Bulk modulus and elastic constant C33 of crystals of space group P-3m1 that contain nitrogen

For this exercise we take 11 crystals of space group P-3m1 that contain nitrogen and tabulate their bulk modulus and elastic constant C33, values that were calculated with PBEsol using the unnamed code. These results say nothing about whether each crystal can be made in practice, and a few of them exist so far only on paper.

```
crystal   bulk modulus (GPa)  C33 (GPa)
ZrHf2CN2                 267      467.2
ZrMoN2                   304      713.6
CrMo3N4                  379      813.2
Ti2TaC2N                 300      548.1
LaGa2N3                  162      344.1
Hf2CN4                   177      338.0
Zr2RuN3                  295      443.5
ZrHf2C2N                 253      488.4
Hf2TiC2N                 260      513.5
Zr2HfN3                  273      442.2
Zr2NbCN2                 278      464.0
```

Broadly speaking, the crystals with a higher bulk modulus are also those with a higher elastic constant C33, though the link is a tendency rather than a rule. Zr2RuN3 and Hf2TiC2N go against this tendency. Zr2RuN3 has the higher bulk modulus (295 GPa against 260 GPa), yet its elastic constant C33 is lower: 443.5 GPa against 513.5 GPa. Once more the tendency fails for Zr2HfN3 and ZrHf2C2N. Of the two, Zr2HfN3 shows the higher bulk modulus, 273 GPa against 253 GPa, but Zr2HfN3's elastic constant C33 of 442.2 GPa is lower than the value of 488.4 GPa obtained for ZrHf2C2N. The bulk modulus ranges from 162 GPa for LaGa2N3 up to 379 GPa for CrMo3N4.